**Crystals of space group P3m1 and their densities of states near the Fermi level**

For 10 crystals of space group P3m1 we compute the densities of states near the Fermi level with LDA, using GPAW, and collect the results in the table below. The crystal structures used here come from an earlier relaxation with rev-vdW-DF2. The column of mean atomic masses follows from the formulas and owes nothing to the calculations.

| crystal | mean atomic mass (u) | DOS within 0.2 eV of the Fermi level (states/eV per atom) |
|---|---|---|
| SiGe4C3 | 44.33 | 0.222 |
| TiSeS | 52.97 | 0.245 |
| SiPI | 61.99 | 0.314 |
| SiSn4C3 | 67.37 | 0.317 |
| WSnSeS3 | 79.62 | 0.217 |
| VPtTe2Se2 | 109.86 | 0.533 |
| SiPb4C3 | 111.61 | 0.311 |
| TaMoTe2Se2 | 115.01 | 0.520 |
| NbPtTe2Se2 | 116.85 | 0.551 |
| WSnTe4 | 135.49 | 0.583 |

A higher density of states near the Fermi level tends to go with a higher mean atomic mass in this table. Compare TiSeS with WSnSeS3. The density of states near the Fermi level of TiSeS is higher (0.245 states/eV per atom against 0.217 states/eV per atom), while its mean atomic mass is lower (52.97 u against 79.62 u). A comparison of SiSn4C3 with SiPb4C3 gives one more exception. The density of states near the Fermi level is higher for SiSn4C3 (0.317 states/eV per atom) than for SiPb4C3 (0.311 states/eV per atom), but the mean atomic mass is lower for SiSn4C3 (67.37 u) than for SiPb4C3 (111.61 u). For the 4 crystals that contain tellurium, the density of states near the Fermi level averages 0.547 states/eV per atom. The remaining crystals average 0.271 states/eV per atom.

Such calculations do not establish that all of these crystals can be made, and some of them have so far appeared only on paper.